# Volume per atom and formation energy for a set of crystals that contain indium

This table gives calculated values of volume per atom and formation energy for 8 crystals that contain indium. The calculations were done with PBEsol in GPAW 26.7.0. The mean atomic mass is fixed by the formula alone, so it does not depend on the calculations.

```json
[
  {"crystal": "MnIn2AgSe2S2", "structure": "Fmm2", "volume per atom (Å³)": 25.204, "formation energy (eV/atom)": -0.35, "mean atomic mass (u)": 76.81},
  {"crystal": "NbInNi2", "structure": "P4/mmm", "volume per atom (Å³)": 14.750, "formation energy (eV/atom)": -0.17, "mean atomic mass (u)": 81.28},
  {"crystal": "In5CuSe8", "structure": "P-42m", "volume per atom (Å³)": 27.014, "formation energy (eV/atom)": -0.47, "mean atomic mass (u)": 90.67},
  {"crystal": "In7P", "structure": "P-6m2", "volume per atom (Å³)": 23.991, "formation energy (eV/atom)": 0.11, "mean atomic mass (u)": 104.34},
  {"crystal": "GaInSb2", "structure": "Ima2", "volume per atom (Å³)": 31.368, "formation energy (eV/atom)": -0.09, "mean atomic mass (u)": 107.02},
  {"crystal": "In2Pd9Sn", "structure": "P-3m1", "volume per atom (Å³)": 15.667, "formation energy (eV/atom)": -0.48, "mean atomic mass (u)": 108.84},
  {"crystal": "In3CuAu2Sn6", "structure": "P3m1", "volume per atom (Å³)": 24.419, "formation energy (eV/atom)": -0.05, "mean atomic mass (u)": 126.18},
  {"crystal": "In5AgAu6", "structure": "P3m1", "volume per atom (Å³)": 19.960, "formation energy (eV/atom)": -0.01, "mean atomic mass (u)": 155.32}
]
```

In this table, the mean atomic mass and the volume per atom show no clear relation to each other. The mean atomic mass of GaInSb2 is 107.02 u, very close to the 108.84 u of In2Pd9Sn. Their volume per atom, on the other hand, is quite different, at 31.368 Å³ and 15.667 Å³. The largest volume per atom in this table is that of GaInSb2, 31.368 Å³, while the smallest is that of NbInNi2, 14.750 Å³.